Calculated values of minimum optical phonon frequency, shear modulus, elastic constant C12 and density for 10 crystals of space group R3m are collected in the table. All calculations used SevenNet-l3i5 and were run in SevenNet 0.13.0.

```
crystal,min. optical phonon at Γ (cm⁻¹),shear modulus (GPa),C12 (GPa),density (g/cm³)
TaNb2Co7Mo3,67,73.91,179.57,10.329
Zn3Cu2O5,31,15.48,121.48,5.519
ZrSi7C8,43,55.13,121.36,3.551
Hf7NbC4,104,53.75,103.65,11.673
Ga5As4P,42,31.34,42.58,4.881
Zn5Te2Se2S,28,19.00,40.28,5.061
MgSnAs2,51,13.38,38.39,4.258
Ga2In3Sb3As2,24,15.26,30.06,5.279
GaCdSbSe,39,15.90,27.04,5.322
Cs2TiI3Br3,19,3.00,5.14,4.101
```

At the top of the minimum optical phonon frequency scale stands Hf7NbC4 with 104 cm⁻¹, at the bottom Cs2TiI3Br3 with 19 cm⁻¹. Ordered by minimum optical phonon frequency, the crystals fall roughly into the same order of shear modulus. The trend does not hold for MgSnAs2 relative to Zn5Te2Se2S. The minimum optical phonon frequency is higher for MgSnAs2 (51 cm⁻¹) than for Zn5Te2Se2S (28 cm⁻¹), while the shear modulus is lower for MgSnAs2 (13.38 GPa) than for Zn5Te2Se2S (19.00 GPa).